Calculations with WC, carried out in SIESTA, provided the density and density of states near the Fermi level of the 11 crystals of space group Imm2 given in the table.

| crystal | density (g/cm³) | DOS within 0.2 eV of the Fermi level (states/eV per atom) |
|---|---|---|
| CoRu3 | 11.81 | 1.10 |
| CoAg3 | 10.25 | 1.04 |
| CoCu3 | 9.32 | 0.81 |
| Hf2SiC | 11.48 | 0.71 |
| Hf2AlC | 10.73 | 0.59 |
| Al3Co | 4.25 | 0.35 |
| GaSb2AsP2 | 4.72 | 0.29 |
| Si2Ge2SnC | 4.73 | 0.22 |
| NaTi2O4 | 3.62 | 0.17 |
| Ga3As2N | 5.53 | 0.04 |
| Al3As2N | 3.76 | 0.04 |

Where the density of states near the Fermi level is higher, the density is mostly higher too. This trend is not followed by Al3Co and Ga3As2N. For Al3Co, the density of states near the Fermi level is 0.35 states/eV per atom and the density is 4.25 g/cm³, while for Ga3As2N they are 0.04 states/eV per atom and 5.53 g/cm³. Thus the density of states near the Fermi level of Al3Co is higher, but its density is lower. An additional case in which the trend is not obeyed is given by CoAg3 and Hf2SiC. Of the two, the higher density of states near the Fermi level is found for CoAg3, at 1.04 states/eV per atom versus 0.71 states/eV per atom, while the density of CoAg3 is lower, at 10.25 g/cm³ versus 11.48 g/cm³. With 11.81 g/cm³, CoRu3 has the highest density of all crystals in the table, whereas the density of NaTi2O4 is lowest, at 3.62 g/cm³.